For 7 crystals that contain phosphorus, we calculated the volume per atom, maximum zone-centre phonon frequency without LO shift and minimum optical phonon frequency with optB88-vdW, using CP2K 2026.2, and the results are collected in the table below.

| crystal | volume per atom (Å³) | max. phonon at Γ, no LO shift (cm⁻¹) | min. optical phonon at Γ (cm⁻¹) |
|---|---|---|---|
| Ca2PCl (R-3m) | 25.420 | 278.4 | 99.0 |
| SrPCl (I4mm) | 29.371 | 299.6 | -109.8 |
| BaPCl (I4mm) | 32.083 | 317.7 | -76.4 |
| CdGeP2 (I-42d) | 23.496 | 353.4 | 60.0 |
| In4P3Cl3 (P-1) | 25.762 | 397.6 | 26.1 |
| Al3As2P (I-4m2) | 22.604 | 422.7 | 95.9 |
| Al2InBP4 (P3m1) | 20.012 | 664.2 | 59.3 |

There is a broad tendency for the volume per atom to be smaller in crystals whose maximum zone-centre phonon frequency without LO shift is higher. Compare BaPCl with Ca2PCl. The maximum zone-centre phonon frequency without LO shift is higher for BaPCl (317.7 cm⁻¹ against 278.4 cm⁻¹), but the volume per atom of BaPCl is larger (32.083 Å³ against 25.420 Å³). For the 4 crystals that contain chlorine, the mean volume per atom comes to 28.159 Å³, against 22.037 Å³ for all others. The largest volume per atom in the table belongs to BaPCl (32.083 Å³), and the smallest belongs to Al2InBP4 (20.012 Å³). Where the table lists a negative phonon frequency, this should be read as an imaginary frequency, which means the structure is not stable in this form.